## Calculated ionisation energy, band gap and mean nearest-neighbour distance for films that contain indium

The table below lists 19 films that contain indium with their ionisation energy, band gap and mean nearest-neighbour distance. All values were calculated with PBEsol in VASP 6.6.1.

```
crystal             crystal structure                    film  ionisation energy (eV)  band gap (eV)  mean nearest-neighbour distance (Å)
InAs(110)                 zinc blende                   6.6 Å                     4.9          0.355                               2.6315
ScInN2(010)                         –  9 Å, Sc at the surface                     4.2          1.398                               2.2324
GaInSb2(11-20)                   P3m1                   6.7 Å                     4.9          0.467                               2.6870
InBr(010)                        Cmcm                  18.1 Å                     4.3          0.922                               2.9811
RbInS2(110)                     I-42d                  10.4 Å                     5.1          2.066                               2.6188
AlInO3(10-10)                P6_3/mmc                  11.3 Å                     5.6          1.293                               1.9132
Al4InP5(11-20)                    R3m                   5.9 Å                     5.6          0.447                               2.3595
In5SbAs3P(11-20)                  R3m                   6.5 Å                     4.9          0.357                               2.6235
In6Sb2AsP3(010)                    Cm                   6.5 Å                     5.0          0.449                               2.5930
Ga2InSb3(100)                    Imm2                   4.4 Å                     4.8          0.946                               2.6422
Sc3AlIn2N6(100)                  C2/m                   9.5 Å                     4.1          0.464                               2.1293
MgInBr3(001)                     Pnma                   7.6 Å                     6.1          3.096                               2.7130
InAgS2(11-20)                    P3m1                   6.1 Å                     5.5          0.876                               2.4246
AlIn3N4(11-20)                   P3m1                   5.1 Å                     5.2          0.452                               1.9980
Al2InBP4(11-20)                  P3m1                   3.8 Å                     5.2          1.267                               2.1711
Ga2InAs3(010)                  Cmc2_1                  10.6 Å                     4.9          0.822                               2.4560
Sc5InN6(100)                     C2/m                   6.8 Å                     3.8          0.720                               2.2069
In2SbP(110)                         –  8 Å, Sb at the surface                     4.3          0.448                               2.5732
Ga2In3As3P2(11-20)                R3m                   8.3 Å                     5.1          1.109                               2.4717
```

Looking at the mean nearest-neighbour distance column, the values range from 1.9132 Å for AlInO3(10-10) up to 2.9811 Å for InBr(010). There is no clear connection between the mean nearest-neighbour distance and the ionisation energy of these crystals. GaInSb2(11-20) has a mean nearest-neighbour distance of 2.6870 Å and MgInBr3(001) one of 2.7130 Å, nearly the same. The ionisation energy, however, comes out as 4.9 eV for GaInSb2(11-20) and 6.1 eV for MgInBr3(001).